**Mean nearest-neighbour distance and surface energy of films that contain tungsten from calculation**

The table below lists 9 films that contain tungsten together with their mean nearest-neighbour distance and surface energy, all of which were calculated with PBEsol in the unnamed code.

```
crystal         crystal structure    film  mean nearest-neighbour distance (Å)  surface energy (J/m²)
WSiO4(100)                   Cmmm  12.7 Å                               1.8176                   1.38
TiWO4(100)                  I-4m2   7.8 Å                               1.8839                   1.01
TiW2CN2(11-20)              P-6m2   8.6 Å                               2.0815                   3.59
WSiGe(100)                   I4mm   4.9 Å                               2.5104                   2.41
W2MoSi6(100)                 C2/m   7.8 Å                               2.5340                   2.71
WMo(010)                     Imma   4.4 Å                               2.5663                   3.23
NbW2Mo3(100)                 C2/m   4.7 Å                               2.5996                   4.12
AlW2(001)                    Fmmm   6.5 Å                               2.6557                   3.93
Ta2NbW5(100)               I4/mmm  11.3 Å                               2.7157                   3.27
```

Of all the crystals in the table, NbW2Mo3(100) has the highest surface energy, at 4.12 J/m², whereas TiWO4(100) has the lowest surface energy, at 1.01 J/m². On the whole, the surface energy and the mean nearest-neighbour distance rise together: where the surface energy is higher, the mean nearest-neighbour distance is mostly larger too, with some exceptions.

A counterexample is provided by TiW2CN2(11-20), whose surface energy of 3.59 J/m² is higher than the 2.71 J/m² of W2MoSi6(100), while its mean nearest-neighbour distance (2.0815 Å) is nevertheless smaller than the 2.5340 Å of W2MoSi6(100). If we separate out the 3 crystals that contain silicon, their mean surface energy is 2.17 J/m², while the others average 3.19 J/m².